Crystals of space group I-4: elastic constant C11, maximum zone-centre phonon frequency without LO shift, shear modulus and longitudinal speed of sound

Listed: elastic constant C11, maximum zone-centre phonon frequency without LO shift, shear modulus and longitudinal speed of sound of 15 crystals of space group I-4. All values were calculated with MACE-MPA-0 in MACE 0.3.16.

| crystal | C11 (GPa) | max. phonon at Γ, no LO shift (cm⁻¹) | shear modulus (GPa) | longitudinal speed of sound (km/s) |
|---|---|---|---|---|
| AgSnBO4 | 125 | 795.4 | 19 | 4.6 |
| ZnAg2SiSe4 | 70 | 359.9 | 14 | 3.6 |
| Ta5Nb5Si6 | 460 | 479.1 | 134 | 6.6 |
| AgSiBO4 | 207 | 1014.7 | 49 | 6.6 |
| HfWS4 | 33 | 377.1 | 8 | 2.4 |
| Be2SiSnP4 | 118 | 546.6 | 47 | 6.5 |
| BeAg2SnSe4 | 63 | 459.3 | 16 | 3.6 |
| LiAgB2O4 | 301 | 939.8 | 75 | 7.7 |
| AgGeBO4 | 179 | 902.4 | 35 | 5.7 |
| AlAg2BS4 | 104 | 540.4 | 23 | 5.0 |
| Mg4BeSe5 | 78 | 438.6 | 23 | 5.0 |
| HfSi4C5 | 282 | 671.6 | 82 | 7.7 |
| Zn2GaPN4 | 244 | 829.9 | 88 | 7.1 |
| HfSnTe4 | 17 | 165.7 | 7 | 1.8 |
| AlGa4As5 | 105 | 325.1 | 34 | 4.9 |

In the series AgSiBO4 6.6 km/s, AgGeBO4 5.7 km/s, AgSnBO4 4.6 km/s, one element is replaced by the next one down its group, and the longitudinal speed of sound falls at each step. Where the longitudinal speed of sound is higher, the shear modulus is mostly higher too. LiAgB2O4 and Ta5Nb5Si6 run against this. LiAgB2O4 has the higher longitudinal speed of sound (7.7 km/s against 6.6 km/s), but its shear modulus, 75 GPa, is lower than the 134 GPa of Ta5Nb5Si6. Calculations like these leave open whether all of the crystals can be made, and some of them exist only on paper.